Calculations with PBE+D3(BJ) in CP2K 2026.2 supplied the band gap, mean nearest-neighbour distance and density for the 10 crystals of three elements listed here.

```
crystal	structure	band gap (eV)	mean nearest-neighbour distance (Å)	density (g/cm³)
Sb4Te3S3	P2/m	0.00	2.7922	5.8
K3BrO	Pm-3m	0.90	2.8070	2.5
GePb4C3	P-4m2	0.00	2.3932	8.8
Sn4AsP3	Pm-3m	0.00	2.8051	6.0
Ga4As3P	Cm	0.62	2.4111	5.0
MgH2O2	P-3m1	4.42	1.2003	2.4
Mg2Cd3O5	I-4m2	0.44	2.1090	5.2
Al5AsP4	Imm2	1.47	2.3696	2.7
GaInAs2	Pm	0.00	2.5248	5.4
CsCaF3	cubic perovskite	6.99	2.4696	4.0
```

As a rule, though not without exceptions, the band gap falls as the density rises. The tendency does not hold everywhere. For CsCaF3, the density is 4.0 g/cm³, above the 2.5 g/cm³ of K3BrO, but the band gap of CsCaF3, 6.99 eV, is larger than that of K3BrO, 0.90 eV.

As a rule, PBE+D3(BJ) yields band gaps that are somewhat smaller than the measured values.